# Crystals of space group R3m and their Fermi velocity and mean nearest-neighbour distance

Calculations with PBE in CP2K provide the Fermi velocity and mean nearest-neighbour distance of 9 crystals of space group R3m, which are given in the table below. Unlike the other columns, the mean atomic mass is not calculated but taken from the formula.

| crystal | mean Fermi velocity (×10⁵ m/s) | mean nearest-neighbour distance (Å) | mean atomic mass (u) |
|---|---|---|---|
| TiTaCN | 6.6 | 2.162 | 63.71 |
| Sn3C | 8.9 | 2.401 | 92.04 |
| HfCrCN | 3.4 | 2.156 | 64.13 |
| WSiC2 | 3.4 | 1.935 | 58.99 |
| NiSnAs2 | 5.0 | 2.423 | 81.81 |
| Hg2BiCl | 3.5 | 2.897 | 161.40 |
| BSbN2 | 4.9 | 1.749 | 40.15 |
| Ge3Pb | 6.0 | 2.577 | 106.27 |
| TiNbSiC | 4.1 | 2.293 | 45.22 |

Of the crystals listed, Hg2BiCl has the largest mean nearest-neighbour distance, 2.897 Å, and BSbN2 the smallest, 1.749 Å. In general, a larger mean nearest-neighbour distance goes together with a higher mean atomic mass. An exception is TiNbSiC. Its mean nearest-neighbour distance of 2.293 Å exceeds the 2.156 Å of HfCrCN, but its mean atomic mass, 45.22 u, is lower than that of HfCrCN, 64.13 u.